# Calculated Young's modulus, mean nearest-neighbour distance and elastic constant C33 for crystals of two elements

Below are Young's modulus, mean nearest-neighbour distance and elastic constant C33 of 11 crystals of two elements. They come from rigid-ion Morse calculations run in LAMMPS.

| crystal | structure | Young's modulus (GPa) | mean nearest-neighbour distance (Å) | C33 (GPa) |
|---|---|---|---|---|
| SiO2 | P4_12_12 | 66.75 | 1.59 | 40.9 |
| MgO | P6_3mc | 84.66 | 1.99 | 181.2 |
| SiO2 | P3_121 | 90.16 | 1.59 | 106.3 |
| ZnO | P6_3mc | 107.03 | 1.96 | 227.2 |
| ZrO2 | I4_1/amd | 185.90 | 2.09 | 228.0 |
| TiO2 | I4_1/amd | 210.73 | 1.92 | 210.2 |
| Sc2O3 | R-3c | 256.72 | 2.08 | 306.0 |
| NiO | R-3m | 289.80 | 2.09 | 349.0 |
| SnO2 | P4_2/mnm | 296.17 | 2.04 | 421.6 |
| ZrO2 | P4_2/mnm | 302.18 | 2.09 | 484.5 |
| SiO2 | rutile | 373.03 | 1.81 | 601.7 |

Where the Young's modulus is higher, the elastic constant C33 is usually higher too. The tendency does not hold for SiO2 (P3_121) and MgO. SiO2 (P3_121) has a higher Young's modulus (90.16 GPa vs. 84.66 GPa). Its elastic constant C33 is nonetheless lower (106.3 GPa vs. 181.2 GPa). Of all entries, SiO2 (rutile) has the highest Young's modulus (373.03 GPa). SiO2 (P4_12_12) has the lowest (66.75 GPa).